## Crystals of space group Cmcm that contain tin: minimum optical phonon frequency and mean nearest-neighbour distance

The numbers below are calculated, not measured: minimum optical phonon frequency and mean nearest-neighbour distance for 7 crystals of space group Cmcm that contain tin, obtained with PBEsol in VASP 6.6.1.

\begin{tabular}{lrr}
\hline
crystal & min. optical phonon at Γ (cm⁻¹) & mean nearest-neighbour distance (Å) \\
\hline
Na2SnO3 & 106.10 & 2.0685 \\
Ni2AuSn & 48.41 & 2.5876 \\
Sn & 17.18 & 2.8159 \\
CaSn & 53.11 & 3.0619 \\
SrSn & 56.04 & 3.1787 \\
BaSn & 58.03 & 3.2706 \\
CsSn & 32.57 & 3.3875 \\
\hline
\end{tabular}

If you sort by minimum optical phonon frequency, Na2SnO3 comes out on top with 106.10 cm⁻¹ and Sn at the bottom with 17.18 cm⁻¹. If you compare the minimum optical phonon frequency column with the mean nearest-neighbour distance column, there is no clear pattern between them in this set. In CaSn 53.11 cm⁻¹, SrSn 56.04 cm⁻¹, BaSn 58.03 cm⁻¹, one element is replaced by heavier members of the same group, and each step gives a larger value of the minimum optical phonon frequency.